**Results for crystals of space group C2/m that contain tellurium: formation energies**

For this sheet I ran r2SCAN calculations in GPAW on 19 crystals of space group C2/m that contain tellurium. The table gives the resulting formation energies. Unlike the other columns, the mean atomic mass comes from the formula and not from any calculation.

```
crystal         mean atomic mass (u)  formation energy (eV/atom)
Cd8TeSe7                       98.73                     -0.6074
TiSn3Te2Se2S4                  78.78                     -0.5841
Cd3Pb9Te6Se4S2                139.48                     -0.5551
Cd2Pb3Te2Se3                  133.85                     -0.5533
Pb4Te3Se                      161.32                     -0.5365
SnPb3Te2Se2                   144.18                     -0.5041
Cd5Te3Se2                     110.28                     -0.4781
Cd3SnTe2Se2                   108.64                     -0.4712
Cd2Pb3Te5                     148.44                     -0.4451
Cd5PbTe6                      127.90                     -0.4143
IrTe2                         149.14                     -0.3704
AlGaTe3                        95.90                     -0.3689
GaIn2Te3                      113.69                     -0.3325
Hg2Pb3Te5                     166.08                     -0.2990
Sn4Te3Se                      117.08                     -0.2856
Ge7TeSe6                       79.27                     -0.1176
Ag3SbTe4                      119.47                     -0.0686
Ge4Te3Se                       94.04                     -0.0270
W5Te8                         149.23                      0.0899
```

Among these crystals, the formation energy of W5Te8 is highest, at 0.0899 eV/atom, while that of Cd8TeSe7 is lowest, at -0.6074 eV/atom. In this table I find no clear relation between the mean atomic mass and the formation energy.